## Results for crystals that contain germanium (Poisson's ratio, longitudinal speed of sound, elastic constant C33 and density)

The table lists 18 crystals that contain germanium with their Poisson's ratio, longitudinal speed of sound, elastic constant C33 and density. Every value comes from my PET-OMat-S calculations in UPET.

| crystal | Poisson's ratio | longitudinal speed of sound (km/s) | C33 (GPa) | density (g/cm³) |
|---|---|---|---|---|
| W2Mo2Si7Ge (P4mm) | 0.19 | 7.011 | 444.9 | 8.29 |
| NaGe5 (P-42_1m) | 0.25 | 4.103 | 80.6 | 4.93 |
| Hf2CoCuGe2 (R3m) | 0.27 | 4.763 | 232.0 | 10.14 |
| Ti2Co2SiGe (P-6) | 0.29 | 6.595 | 249.7 | 6.51 |
| ZnGeN2 (I-42d) | 0.25 | 6.957 | 229.3 | 5.88 |
| PtIrGe (half-Heusler) | 0.34 | 4.343 | 355.8 | 15.48 |
| GeSn2Pb3 (P3m1) | 0.34 | 2.563 | 54.3 | 6.80 |
| Si3GeSn2 (P3m1) | 0.32 | 4.408 | 87.4 | 4.21 |
| SiGe2 (P3m1) | 0.20 | 5.589 | 147.9 | 4.25 |
| Mg4SiGeO8 (P3m1) | 0.27 | 7.264 | 317.0 | 3.49 |
| CaSiGe (R3m) | 0.19 | 5.705 | 109.8 | 3.32 |
| SiGeS4 (I-4) | 0.21 | 4.098 | 37.5 | 2.59 |
| Ti3V3Si2Ge (P-62m) | 0.31 | 6.866 | 183.0 | 5.30 |
| GeSn2S3 (P-3m1) | 0.29 | 4.403 | 81.0 | 4.83 |
| Si4GeSn (P3m1) | 0.23 | 5.979 | 147.4 | 3.61 |
| ZnGeP2 (I-42d) | 0.22 | 5.905 | 120.9 | 4.05 |
| NiMoGe4 (R-3m) | 0.37 | 4.617 | 182.6 | 7.34 |
| SrMoGeO6 (P312) | 0.31 | 5.709 | 114.1 | 4.70 |

I get the highest longitudinal speed of sound for Mg4SiGeO8 (7.264 km/s) and the lowest longitudinal speed of sound for GeSn2Pb3 (2.563 km/s). Where the elastic constant C33 is higher, the longitudinal speed of sound is mostly higher as well. One case that goes against this is PtIrGe and Si4GeSn: PtIrGe has the higher elastic constant C33 of the two (355.8 GPa against 147.4 GPa), yet its longitudinal speed of sound of 4.343 km/s is lower than the 5.979 km/s of Si4GeSn. Hf2CoCuGe2 is another exception: its elastic constant C33 is higher than that of ZnGeP2 (232.0 GPa against 120.9 GPa), yet its longitudinal speed of sound is lower (4.763 km/s against 5.905 km/s). Split by whether they contain tin, the crystals give mean longitudinal speeds of sound of 4.338 km/s (those 4) and 5.680 km/s (the rest). Although Hf2CoCuGe2 and ZnGeN2 are about level in elastic constant C33, at 232.0 GPa and 229.3 GPa, they are well apart in longitudinal speed of sound, at 4.763 km/s and 6.957 km/s. These results don't show which of the crystals can be made. Some of them exist only on paper.